**Table of band gaps for crystals of space group Pm**

For 11 crystals of space group Pm, the table gives band gaps as calculated with GLLB-SC in GPAW. All structures had first been relaxed, using PBE+D3(BJ). The formula alone fixes the mean atomic mass, so it is not a result of the calculations.

```
crystal         mean atomic mass (u)  band gap (eV)
Bi4Sb4Te6Se3S3                 121.1           0.55
WMoS4                           68.0           1.28
NbAlBr2N2                       51.3           2.21
Sn2SeS3                         68.8           1.46
ScNbP2Br2                       59.9           1.17
PtSnSeS3                        81.5           0.84
Sb2Te2Se                       115.5           0.23
BiSbTe2Se                      133.0           0.30
SbAs7S12                        51.5           1.59
W4SeS7                          86.6           1.33
W3MoTe3Se5                     118.8           1.07
```

NbAlBr2N2 has the largest band gap, 2.21 eV, and Sb2Te2Se the smallest, 0.23 eV. In most cases, the crystals with the higher mean atomic mass have the smaller band gap. Against this tendency, Bi4Sb4Te6Se3S3 has a higher mean atomic mass than Sb2Te2Se (121.1 u against 115.5 u) and yet a larger band gap (0.55 eV against 0.23 eV). Averaged over the 4 crystals that contain tellurium, the band gap is 0.54 eV, against 1.41 eV for the others.